# Computed band gap, ionisation energy and electron affinity across films with (110) faces

The table below lists the band gap, ionisation energy and electron affinity of 6 films with (110) faces, all calculated with PBE+D3(BJ) in SIESTA 5.4.2. Structural relaxation had already been done with PBE, and the calculations use those structures.

| crystal | crystal structure | film | band gap (eV) | ionisation energy (eV) | electron affinity (eV) |
|---|---|---|---|---|---|
| InAs(110) | zinc blende | 17.5 Å | 0.42 | 4.77 | 4.4 |
| InCuSe2(110) | I-42d | 8.3 Å | 0.73 | 4.94 | 4.2 |
| Ga2O3(110) | C2/m | 12.0 Å | 1.80 | 6.77 | 5.0 |
| CsRbSnBr6(110) | F-43m | 3.9 Å | 1.91 | 6.17 | 4.3 |
| Mg3ZnO4(110) | P4/mmm | 8.5 Å | 2.58 | 4.84 | 2.3 |
| LiPN2(110) | I-42d | 8.1 Å | 2.85 | 6.05 | 3.2 |

The band gap spans from 0.42 eV for InAs(110) up to 2.85 eV for LiPN2(110). On the whole, a larger electron affinity goes with a smaller band gap in this table. Compared with InAs(110), Ga2O3(110) has the larger electron affinity (5.0 eV against 4.4 eV). Even so, its band gap is larger: 1.80 eV against 0.42 eV.